**Films with (11-20) faces compared by electron affinity, minimum direct gap and mean nearest-neighbour distance**

Calculated with r2SCAN in VASP 6.6.1, the electron affinity, minimum direct gap and mean nearest-neighbour distance of 14 films with (11-20) faces are collected in the table below.

| crystal | crystal structure | film | electron affinity (eV) | minimum direct gap (eV) | mean nearest-neighbour distance (Å) |
|---|---|---|---|---|---|
| MgS(11-20) | wurtzite | 14.1 Å | 2.63 | 4.12 | 2.4091 |
| MgZn2Se3(11-20) | P3m1 | 8.1 Å | 3.44 | 2.70 | 2.4231 |
| GaBN2(11-20) | P3m1 | 4.3 Å | 3.51 | 1.88 | 1.5831 |
| Zn2BeSeS2(11-20) | P3m1 | 5.6 Å | 3.58 | 2.81 | 2.1972 |
| InAgSe2(11-20) | P3m1 | 6.4 Å | 4.50 | 1.32 | 2.5508 |
| AlGaAsP(11-20) | P3m1 | 5.9 Å | 4.42 | 1.35 | 2.3638 |
| LuF3(11-20) | P-3m1 | 5.8 Å | 1.28 | 6.53 | 2.1482 |
| MgCdSe2(11-20) | R3m | 4.3 Å | 3.45 | 2.93 | 2.5182 |
| TiSiC2(11-20) | P3m1 | 4.9 Å | 3.71 | 0.70 | 1.8652 |
| BaMgC2O6(11-20) | R-3m | 7.5 Å | 2.31 | 4.44 | 1.4956 |
| CdSiTeC(11-20) | R3m | 7.8 Å | 4.32 | 0.91 | 2.0674 |
| ZnAlAsSe(11-20) | R3m | 6.0 Å | 4.39 | 1.36 | 2.4019 |
| Mg2Cd3Te5(11-20) | R3m | 6.9 Å | 3.42 | 2.26 | 2.7670 |
| AlAs(11-20) | wurtzite | 10.0 Å | 3.74 | 2.17 | 2.4287 |

There is no evident trend linking mean nearest-neighbour distance to electron affinity in the data below. The largest mean nearest-neighbour distance in the table belongs to Mg2Cd3Te5(11-20) (2.7670 Å), the smallest to BaMgC2O6(11-20) (1.4956 Å).